Formation energy and band gap of crystals of space group Imma that contain oxygen

Take 9 crystals of space group Imma that contain oxygen. Their formation energy and band gap were worked out with PBE in GPAW, and that is what the table shows. The mean atomic mass isn't a result of the calculations. It follows directly from the formula.

```
crystal,formation energy (eV/atom),mean atomic mass (u),band gap (eV)
BaPbO3,-1.685,79,0.2
BaZrO3,-3.288,55,3.1
CaCeZr2O7,-3.338,43,1.1
MgZnSnO4,-1.819,39,0.9
NiCu2O4,-0.590,36,0.0
Cr2NiO4,-1.572,32,0.0
MgZnGeO4,-1.889,32,1.8
CaTiO3,-3.112,27,2.2
Mg2TiO4,-2.851,23,2.7
```

Looking across the table, a higher formation energy tends to come with a smaller band gap. An exception is Mg2TiO4: its formation energy is higher than that of CaCeZr2O7 (−2.851 eV/atom against −3.338 eV/atom), yet its band gap is larger (2.7 eV against 1.1 eV).